The table lists the band gap and ionisation energy of 15 sheets that contain selenium. All values were calculated with PBEsol in Quantum ESPRESSO. The crystal structures were relaxed beforehand with PBE.

```
crystal     band gap (eV)  ionisation energy (eV)
ZrHfTe2Se2            0.0                   5.076
Hf3TeSe5              0.2                   5.158
TiSeS                 0.3                   6.096
Ti2SeS3               0.4                   6.362
GeSn2Se6              0.4                   5.933
Hf6TeSe10S            0.5                   5.513
TiSe2                 0.5                   6.213
Hf3Se5S               0.7                   5.705
InCuSe2               0.9                   5.266
Hf4PtSe2S8            1.0                   5.958
MoSe2                 1.5                   5.382
WMoSe4                1.5                   5.295
WSe2                  1.5                   5.155
WMoSe2S2              1.6                   5.518
Mo3Se2S4              1.6                   5.741
```

The range of ionisation energy runs from 5.076 eV for ZrHfTe2Se2 up to 6.362 eV for Ti2SeS3. Knowing the ionisation energy of a crystal in this table says little about its band gap.